This table holds calculated effective electron mass and band gap for 13 crystals that contain germanium. The method is mBJ, and the program is VASP. Before these calculations, each structure was relaxed with PBEsol.

| crystal | structure | electron mass (mₑ) | band gap (eV) |
|---|---|---|---|
| NbInGe2O8 | I-4m2 | 2.442 | 4.076 |
| ZrHfGe2O8 | I-4 | 1.856 | 5.513 |
| ZrSiGePbO8 | P2 | 0.491 | 2.717 |
| HfSiGeSnO8 | I-4 | 0.455 | 4.478 |
| HfSiGePbO8 | P2 | 0.434 | 2.706 |
| Zn4SiGeO8 | P3m1 | 0.407 | 4.127 |
| Si3Ge3N8 | P-6 | 0.388 | 4.466 |
| Si2Ge3SnN8 | C2 | 0.319 | 3.143 |
| Ge3N4 | P31c | 0.307 | 3.727 |
| Zn2GePbO6 | R3 | 0.301 | 1.445 |
| Ge3SnO8 | C2/m | 0.300 | 3.125 |
| Ge2SnN4 | R3m | 0.192 | 2.097 |
| GePbSeS | R3m | 0.180 | 0.537 |

The effective electron mass is mostly larger where the band gap is larger. Compare Si3Ge3N8 with ZrSiGePbO8. With 4.466 eV, Si3Ge3N8 has the larger band gap (against 2.717 eV), yet its effective electron mass of 0.388 mₑ is smaller than the 0.491 mₑ of ZrSiGePbO8.

These calculations do not show whether all of these crystals can be made. Some exist only on paper.